Comparing formation energy and net spin moment per atom across crystals that contain titanium

We calculated the formation energy and net spin moment per atom of 15 crystals that contain titanium with PBE. The calculations were run in VASP. The results are in the table. The column with the mean atomic mass needs no calculation. The formula is enough to find it.

| crystal | structure | formation energy (eV/atom) | mean atomic mass (u) | net moment per atom (μB) |
|---|---|---|---|---|
| Ti3VO8 | P-4m2 | -2.875 | 26.88 | 0.1 |
| Ti2V6C5 | R-3m | -0.554 | 35.50 | 0.0 |
| Ti2MnCdO6 | R3 | -2.353 | 35.91 | 0.5 |
| TiV2WO8 | P2/m | -2.426 | 38.47 | 0.3 |
| Ti6NbCrC4 | P-6m2 | -0.554 | 40.01 | 0.2 |
| Ti2NbMn3P6 | P-31m | -0.801 | 44.94 | 0.6 |
| Ti3Co5B2 | P4/mbm | -0.556 | 45.99 | 0.0 |
| TiAl4Fe15 | P4/mmm | -0.179 | 49.67 | 1.6 |
| CaEuHfTiO6 | F-43m | -3.203 | 51.44 | 0.7 |
| TiV2Co9 | R3m | -0.193 | 56.68 | 0.0 |
| TiNi6SiGe5 | P-6m2 | -0.375 | 60.87 | 0.1 |
| ZrTiFeCo3 | P-3m1 | -0.305 | 61.96 | 0.5 |
| TiAl2GaSb2As2 | P-4m2 | -0.207 | 70.61 | 0.1 |
| TiTe | zinc blende | -0.152 | 87.73 | 1.0 |
| Hf3Ti2Ta3 | Pmmm | 0.153 | 146.76 | 0.2 |

Of all the crystals, Hf3Ti2Ta3 has the highest formation energy (0.153 eV/atom). CaEuHfTiO6 has the lowest formation energy (-3.203 eV/atom). In most cases, a higher formation energy goes with a higher mean atomic mass. There may be exceptions. Compare Ti2V6C5 with CaEuHfTiO6. The formation energy is higher for Ti2V6C5 (-0.554 eV/atom) than for CaEuHfTiO6 (-3.203 eV/atom). But the mean atomic mass of Ti2V6C5 (35.50 u) is lower than that of CaEuHfTiO6 (51.44 u).